The table lists the effective electron mass, minimum direct gap and mean nearest-neighbour distance of 18 crystals that contain aluminium, calculated with WC in SIESTA. The column of mean atomic mass comes from the chemical formula alone.

```
crystal            structure  mean atomic mass (u)  electron mass (mₑ)  minimum direct gap (eV)  mean nearest-neighbour distance (Å)
InAlSb2                I-42d                  96.3               0.039                      0.6                                2.715
Al3GaSe6                  R3                  62.4               0.070                      0.7                                2.528
Al5Sb2P3                 R3m                  47.1               0.340                      0.6                                2.439
Al2AsP                   R3m                  40.0               0.313                      2.2                                2.405
Al6AsP5                 C222                  32.6               0.312                      1.4                                2.389
GaAlP2                 P-4m2                  39.7               0.432                      1.6                                2.375
AlGaAg2S4                I-4                  55.1               0.181                      1.5                                2.335
LiAlS2                  P3m1                  24.5               0.252                      1.4                                2.247
LaScAl2O6               P3m1                  33.4               0.432                      3.0                                2.092
LaAlO3      cubic perovskite                  42.8               0.526                      3.5                                2.048
La2ScAlO6               C2/m                  44.6               0.885                      4.0                                2.025
ScAlIn2N4                 Cm                  44.7               0.187                      1.5                                2.018
LaAl2BiO6                R32                  49.8               0.302                      2.8                                2.016
ScAlGaInO6                R3                  35.2               0.346                      2.9                                1.971
ScAlIn2O6               C2/m                  39.8               0.299                      1.5                                1.965
ScZn2Al3O8              R-3m                  27.5               0.346                      3.7                                1.943
ScAlO3                I4/mcm                  24.0               1.170                      2.7                                1.913
Al2SiGeO7                 Cm                  24.2               0.455                      3.4                                1.715
```

Of all entries, ScAlO3 shows the largest effective electron mass (1.170 mₑ) and InAlSb2 the smallest effective electron mass (0.039 mₑ). A larger minimum direct gap mostly goes with a larger effective electron mass in this table. ScZn2Al3O8 has a larger minimum direct gap than ScAlO3 (3.7 eV against 2.7 eV). Its effective electron mass is nevertheless smaller: 0.346 mₑ against 1.170 mₑ. Likewise, AlGaAg2S4 has a larger minimum direct gap than Al5Sb2P3 (1.5 eV, 0.6 eV), and still its effective electron mass of 0.181 mₑ is smaller than the 0.340 mₑ found for Al5Sb2P3. Averaged over the 9 crystals that contain oxygen, the effective electron mass is 0.529 mₑ. Averaged over the others, it is 0.236 mₑ.